How crystals of space group Fd-3m differ in mean nearest-neighbour distance and density

Calculations with PET-OMat-S in UPET give the mean nearest-neighbour distance and density of 16 crystals of space group Fd-3m, collected in the table below. The column for mean atomic mass is the exception here: it is read off the formula, not computed.

| crystal | mean nearest-neighbour distance (Å) | density (g/cm³) | mean atomic mass (u) |
|---|---|---|---|
| GaH3 | 1.75 | 2.38 | 18.19 |
| Al3O4 | 1.95 | 3.46 | 20.71 |
| CsCr2O6 | 2.00 | 4.51 | 36.99 |
| CsMo2O6 | 2.09 | 4.95 | 46.76 |
| Co3S4 | 2.16 | 5.06 | 43.58 |
| LiSbTe2 | 3.05 | 5.53 | 95.97 |
| PbS2 | 2.71 | 5.56 | 90.44 |
| GaInAs2 | 2.74 | 6.42 | 83.60 |
| CsW2O6 | 2.11 | 6.82 | 66.29 |
| Gd2Mo2O7 | 2.12 | 7.15 | 56.22 |
| Y2Hf2O7 | 2.13 | 7.42 | 58.80 |
| ZnCd | 2.94 | 7.57 | 88.89 |
| Cd2Re2O7 | 2.03 | 8.44 | 64.48 |
| Dy2Hf2O7 | 2.13 | 9.12 | 72.18 |
| CoPd | 2.66 | 10.26 | 82.68 |
| Ta2C | 2.18 | 14.72 | 124.64 |

Ta2C tops the list for density with 14.72 g/cm³, while GaH3 comes last with 2.38 g/cm³. By and large, the higher the density, the higher the mean atomic mass. Cd2Re2O7 and LiSbTe2 go against this tendency. Cd2Re2O7 has the higher density (8.44 g/cm³ against 5.53 g/cm³), yet its mean atomic mass is lower than that of LiSbTe2: 64.48 u compared with 95.97 u. The explanation is space. Each atom of LiSbTe2 occupies 28.80 Å³, compared with 12.69 Å³ in Cd2Re2O7, and that more than offsets the greater mass of its atoms. Along CsCr2O6 4.51 g/cm³, CsMo2O6 4.95 g/cm³, CsW2O6 6.82 g/cm³, with a single element moving down its group, the density goes up without a break.